Here are 12 crystals of space group P3m1, each with its formation energy and elastic constant C12 as calculated with PET-OMat-S in UPET.

\begin{tabular}{lrr}
\hline
crystal & formation energy (eV/atom) & C12 (GPa) \\
\hline
Cd6Te3Se2S & -0.52 & 29.4 \\
ScAlSb2 & -0.25 & 30.2 \\
AlIn7Sb5As3 & -0.14 & 31.6 \\
MgHgSe2 & -0.71 & 36.9 \\
Mg2Hg2SeS3 & -0.74 & 41.4 \\
Mg3Zn3SeS5 & -1.09 & 45.2 \\
Ta3GeSn2 & 0.41 & 91.0 \\
Hf8Al2C3N3 & -1.19 & 94.9 \\
TaSi2Ge2C & 0.30 & 98.1 \\
CoNi2Cu2Pt & 0.04 & 133.3 \\
Co2Pt2SiGe & -0.30 & 150.6 \\
ZrTaNbN3 & -1.23 & 205.0 \\
\hline
\end{tabular}

The elastic constant C12 is highest for ZrTaNbN3 (205.0 GPa) and lowest for Cd6Te3Se2S (29.4 GPa). Knowing the formation energy of a crystal in this table says little about its elastic constant C12. The 4 crystals that contain selenium have a mean elastic constant C12 of 38.2 GPa, the rest one of 104.3 GPa.